## Films with (100) faces: ionisation energy, minimum direct gap and electron affinity

We list below the ionisation energy, minimum direct gap and electron affinity of 16 films with (100) faces. None of these numbers is measured: all come from RPBE calculations run in GPAW. We did not relax the structures with the same method: that step had already been done with PBE.

| crystal | crystal structure | film | ionisation energy (eV) | minimum direct gap (eV) | electron affinity (eV) |
|---|---|---|---|---|---|
| TeO3(100) | Pnma | 13.2 Å | 8.32 | 0.38 | 8.012 |
| GeSnO4(100) | Cmmm | 9.8 Å | 7.60 | 0.59 | 7.011 |
| TiO2(100) | – | 9 Å, O at the surface | 7.53 | 2.34 | 5.193 |
| SnSiO4(100) | P-42_1m | 9.1 Å | 7.25 | 1.93 | 5.318 |
| Ga2O3(100) | C2/m | 18.2 Å | 6.87 | 2.10 | 4.768 |
| SiGeN2O(100) | P2_1 | 9.7 Å | 6.63 | 2.98 | 3.784 |
| SiGeO4(100) | P2_1 | 13.2 Å | 6.28 | 1.39 | 4.889 |
| Ti2SO3(100) | – | 9 Å, S at the surface | 6.20 | 0.23 | 5.971 |
| ZnSnO3(100) | C2/m | 6.3 Å | 6.06 | 0.72 | 5.338 |
| Zn2CdS3(100) | I-4m2 | 7.9 Å | 5.93 | 2.09 | 3.846 |
| Al3AsP2(100) | Pmn2_1 | 7.9 Å | 5.58 | 1.62 | 4.201 |
| ZnSiN2(100) | Pna2_1 | 7.9 Å | 5.45 | 2.03 | 3.426 |
| Al3Sb2P(100) | I-4m2 | 10.6 Å | 4.76 | 0.91 | 4.306 |
| CsNa2BO3(100) | – | 9 Å, O at the surface | 3.81 | 1.77 | 2.133 |
| Cs3Na6B3S2O7(100) | – | 9 Å, S at the surface | 3.21 | 1.89 | 1.540 |
| Cs3Na6B3Se2O7(100) | – | 9 Å, Se at the surface | 3.18 | 1.86 | 1.529 |

As a rule of thumb, a higher ionisation energy goes with a larger electron affinity in this table, with some exceptions. One exception: Ga2O3(100) has a higher ionisation energy than ZnSnO3(100) (6.87 eV against 6.06 eV), while its electron affinity is smaller (4.768 eV against 5.338 eV). TiO2(100) and Ti2SO3(100) also go against the tendency. Although TiO2(100) has the higher ionisation energy (7.53 eV compared with 6.20 eV), its electron affinity (5.193 eV) is smaller than that of Ti2SO3(100) (5.971 eV). Splitting the table in two, we find a mean ionisation energy of 3.40 eV for the 3 crystals that contain sodium and of 6.50 eV for the rest. Of all the crystals in the table, TeO3(100) has the highest ionisation energy, 8.32 eV, and Cs3Na6B3Se2O7(100) the lowest, 3.18 eV.